## Computed elastic constant C33 and elastic constant C11: crystals that contain tin

We calculated the elastic constant C33 and elastic constant C11 for 10 crystals that contain tin and collected the results in the table below. The method was PET-OMAD-S, and the program was UPET. The column with the mean atomic mass was taken from the formulas, not from the calculations.

| crystal | C33 (GPa) | mean atomic mass (u) | C11 (GPa) |
|---|---|---|---|
| Li4SnO4 (I4/m) | 90.2 | 23.39 | 92 |
| Si5SnN8 (I-4) | 303.4 | 26.51 | 323 |
| Sc2CuSnN4 (P-6m2) | 155.5 | 41.02 | 187 |
| Si4Ge2SnC3 (P3m1) | 273.7 | 41.23 | 188 |
| SnSF2 (P4/mmm) | 180.9 | 47.19 | 182 |
| ZrSi2SnC2 (P3m1) | 326.6 | 48.35 | 168 |
| Zn2GeSnP4 (I-4) | 112.5 | 55.75 | 111 |
| SiSn2 (I4_1/amd) | 104.3 | 88.50 | 118 |
| LaScSn (I4/mmm) | 93.8 | 100.86 | 114 |
| SiSn9 (R3m) | 74.6 | 109.65 | 69 |

Next we compared the elastic constant C33 with the elastic constant C11. Crystals with a higher elastic constant C33 mostly had a higher elastic constant C11 as well, though not in every case. The trend breaks for ZrSi2SnC2 and Sc2CuSnN4. Although the elastic constant C33 of ZrSi2SnC2 is higher (326.6 GPa, compared with 155.5 GPa for Sc2CuSnN4), the elastic constant C11 of ZrSi2SnC2 is lower (168 GPa, compared with 187 GPa). We split the table into two groups. The 5 crystals that contain silicon had a mean elastic constant C33 of 216.5 GPa, and the rest had a mean of 126.6 GPa.